For 15 crystals of two elements I calculated the densities of states near the Fermi level with PW91, using ABINIT 10.8.3. The results are in the table. The structures were not relaxed in these runs, as that had already been done with PBE. The mean atomic mass did not need a calculation and simply followed from the chemical formula.

| crystal | mean atomic mass (u) | DOS within 0.2 eV of the Fermi level (states/eV per atom) |
|---|---|---|
| MgO2 (rutile) | 18.77 | 1.65 |
| CaSi (Cmcm) | 34.08 | 0.45 |
| TiS (R-3m) | 39.96 | 0.82 |
| TiS (rock salt) | 39.96 | 1.05 |
| TiS (NiAs type) | 39.96 | 0.62 |
| MoP2 (C2/m) | 52.63 | 0.24 |
| NbN (wurtzite) | 53.46 | 0.30 |
| Ti7Nb (Im-3m) | 53.50 | 2.16 |
| FeNi (R-3m) | 57.27 | 0.91 |
| PdGe (zinc blende) | 89.53 | 0.48 |
| Ir2Si3 (P-3m1) | 93.74 | 0.24 |
| Pt2Si3 (P-3m1) | 94.88 | 0.43 |
| NbAg7 (Im-3m) | 106.00 | 1.65 |
| Hf2V (P-3m1) | 135.97 | 1.02 |
| Ta7Nb (Im-3m) | 169.94 | 1.42 |

Across these crystals, knowing the mean atomic mass told little about the density of states near the Fermi level.